### Calculated degree of spin polarisation near the Fermi level and net spin moment per atom for crystals that contain molybdenum

For 8 crystals that contain molybdenum, the degree of spin polarisation near the Fermi level and net spin moment per atom given here come from LAK calculations run in VASP 6.6.1. The geometries were relaxed with PBEsol prior to these calculations. Values of mean atomic mass come from the chemical formula rather than from the calculations.

```
crystal    structure  degree of spin polarisation (%)  net moment per atom (μB)  mean atomic mass (u)
MnMoB2O6         R-3                              100                      0.70                  26.9
CaCrMoO6        P312                              100                      0.22                  31.6
CrMoN2          R-3m                               26                      0.70                  44.0
HfMoO4          Cmmm                              100                      0.33                  56.4
AlCo2Mo      Heusler                               97                      0.75                  60.2
Ga2Fe3Mo3       R-3m                               12                      0.91                  74.4
MnMo            R-3m                               23                      1.26                  75.4
TiPt4Mo        F-43m                               13                      0.38                 154.0
```

Averaged over the 3 crystals that contain oxygen, the degree of spin polarisation near the Fermi level is 100 %, compared with 34 % for the rest. Crystals with a higher mean atomic mass mostly have a lower degree of spin polarisation near the Fermi level, though not without exception. Compare HfMoO4 with CrMoN2: the mean atomic mass is 56.4 u against 44.0 u, while the degree of spin polarisation near the Fermi level is 100 % against 26 %, so the degree of spin polarisation near the Fermi level of HfMoO4 is higher despite its higher mean atomic mass.